## Values of volume per atom, net spin moment per atom outside the frozen 4f shells and formation energy for crystals that contain lanthanum

This table gives calculated volume per atom, net spin moment per atom outside the frozen 4f shells and formation energy for 6 crystals that contain lanthanum. The calculations used PBE and were run in VASP. Unlike the other columns, the mean atomic mass is derived from the formula rather than from the calculations.

| crystal | structure | mean atomic mass (u) | volume per atom (Å³) | net moment per atom, without frozen 4f (μB) | formation energy (eV/atom) |
|---|---|---|---|---|---|
| LaTm4Fe10Si10 | I4/mmm | 66.2 | 14.98 | 0.0 | -0.66 |
| LaNdCo10 | Pmmm | 72.7 | 14.27 | 1.2 | -0.03 |
| LaPrGaNi5 | Cmcm | 80.4 | 17.27 | 0.0 | -0.29 |
| LaTmMn2Ag4 | Cmcm | 106.1 | 22.00 | 0.9 | 0.04 |
| La6TmVNi2 | P4/mbm | 117.1 | 28.27 | 0.3 | -0.07 |
| La3Tm12Co2Cu | P-62m | 145.9 | 28.12 | 0.0 | -0.05 |

There is a general tendency for the net spin moment per atom outside the frozen 4f shells to be larger when the formation energy is higher. The tendency does not hold for LaTmMn2Ag4 and LaNdCo10: LaTmMn2Ag4 has the higher formation energy of the two, 0.04 eV/atom against -0.03 eV/atom, but its net spin moment per atom outside the frozen 4f shells, 0.9 μB, is smaller than that of LaNdCo10, 1.2 μB. Values of the formation energy extend from 0.04 eV/atom in the case of LaTmMn2Ag4 to -0.66 eV/atom in the case of LaTm4Fe10Si10.